### Crystals that contain phosphorus: minimum direct gaps

Here are calculated minimum direct gaps for 10 crystals that contain phosphorus. The calculations were done with PBEsol in VASP. All structures come from an earlier relaxation with PBE. I took the mean atomic mass straight from the formula, not from the calculations.

| crystal | structure | minimum direct gap (eV) | mean atomic mass (u) |
|---|---|---|---|
| K3PS4 | I-42m | 2.60 | 35 |
| AlP | zinc blende | 2.97 | 29 |
| Sn3PO4F3 | R3 | 3.92 | 46 |
| MgSiP2 | Pna2_1 | 1.85 | 29 |
| GaInP2 | P3m1 | 0.42 | 62 |
| P2Te3 | Pnma | 0.44 | 89 |
| AlPO4 | P3_121 | 5.58 | 20 |
| InP | zinc blende | 0.35 | 73 |
| AlIn3P4 | Cm | 0.87 | 62 |
| AlGa3As2P2 | Cm | 0.96 | 56 |

Of all entries, AlPO4 has the largest minimum direct gap, at 5.58 eV, and InP has the smallest, at 0.35 eV. Sorting by mean atomic mass puts the crystals roughly, but not exactly, in order of falling minimum direct gap. One exception is Sn3PO4F3: its mean atomic mass is higher than that of MgSiP2 (46 u against 29 u), yet its minimum direct gap is larger (3.92 eV against 1.85 eV). Of the entries, 3 contain indium. Their mean minimum direct gap is 0.55 eV, while the other crystals come to 2.62 eV.